**Computed product of resistivity and mean free path, mean nearest-neighbour distance and basal-plane Drude plasma energy of selected crystals of space group P3m1**

This table holds calculated product of resistivity and mean free path, mean nearest-neighbour distance and basal-plane Drude plasma energy for 6 crystals of space group P3m1. The calculations were done in VASP at the PBEsol level.

| crystal | resistivity × mean free path (×10⁻¹⁶ Ω m²) | mean nearest-neighbour distance (Å) | basal-plane Drude plasma energy (eV) |
|---|---|---|---|
| AlCo | 9.0 | 2.43 | 4.538 |
| Al3NiCu | 14.3 | 2.43 | 6.016 |
| Al3NiPt | 15.7 | 2.47 | 5.780 |
| TiMoC | 18.5 | 2.10 | 2.319 |
| AlGa2AsN2 | 27.2 | 2.02 | 3.661 |
| Ga3AsN2 | 39.9 | 2.05 | 3.191 |

No crystal in the table exceeds the mean nearest-neighbour distance of Al3NiPt, which is 2.47 Å, and none falls below that of AlGa2AsN2, which is 2.02 Å. There is a tendency for the product of resistivity and mean free path to be smaller when the mean nearest-neighbour distance is larger. The tendency does not hold for Al3NiPt and AlCo. With 2.47 Å against 2.43 Å, Al3NiPt has the larger mean nearest-neighbour distance, but with 15.7 ×10⁻¹⁶ Ω m² against 9.0 ×10⁻¹⁶ Ω m², its product of resistivity and mean free path is larger.